# Table of band gaps for crystals of three elements

Please find below the band gaps of 9 crystals of three elements, which I calculated with PBE+D3(BJ) in ABINIT 10.8.3. Before these calculations, the structures were relaxed with PBEsol. I should add that the mean atomic mass comes from the formula, not from the calculations.

```
crystal,structure,mean atomic mass (u),band gap (eV)
CsRbO2,Pmmn,62.59,1.901
MgCd5Te6,P3m1,112.66,0.968
SiSnC2,R3m,42.70,0.958
GeSiC2,R3m,31.18,1.438
HgCdTe2,P3m1,142.05,0.000
SnSiO4,P6_3,35.13,3.065
Cs2SnI6,Fm-3m,127.33,0.000
MgZnO2,R-3m,30.42,2.642
MgCdF4,P4/mmm,35.45,3.955
```

Of the crystals in the table, 3 contain oxygen. Their mean band gap is 2.536 eV, while that of the others is 1.220 eV. The mean atomic mass and the band gap tend to move in opposite directions: crystals with a higher mean atomic mass mostly show a smaller band gap. An exception can be seen in MgCdF4, whose mean atomic mass (35.45 u) is higher than that of GeSiC2 (31.18 u), while its band gap (3.955 eV) is larger than that of GeSiC2 (1.438 eV).

I would add that PBE+D3(BJ) tends to give band gaps smaller than those measured.